We start with 8 crystals that contain arsenic. Their mean nearest-neighbour distance, density and minimum direct gap were calculated with SCAN in VASP, and the table shows the results. Unlike the other columns, the mean atomic mass needs no calculation of this kind, since it is fixed by the formula.

```
crystal,structure,mean nearest-neighbour distance (Å),density (g/cm³),mean atomic mass (u),minimum direct gap (eV)
Al3SbAsP,P3m1,2.45,3.56,51,1.05
B5As4P,R3m,2.03,4.83,38,2.90
AlInSbAs,Pmm2,2.58,4.94,85,0.39
GaInAsP,Pmn2_1,2.45,5.03,73,0.79
In2AsP,P-4m2,2.58,5.19,84,0.42
In2AsP,Pmn2_1,2.57,5.20,84,0.44
Mg2Sb3AsO12,Cmm2,1.93,5.88,38,1.71
AlAuAsI,R3m,2.46,6.48,106,1.36
```

B5As4P stands out with the largest minimum direct gap in the table (2.90 eV), while the smallest minimum direct gap belongs to AlInSbAs (0.39 eV). The minimum direct gap runs against the mean nearest-neighbour distance here. In most pairs of crystals, the one with the larger mean nearest-neighbour distance has the smaller minimum direct gap. Not every pair follows this pattern. Compare AlAuAsI and GaInAsP: AlAuAsI has the larger mean nearest-neighbour distance, 2.46 Å to 2.45 Å, and still its minimum direct gap, 1.36 eV, is larger than the 0.79 eV of GaInAsP.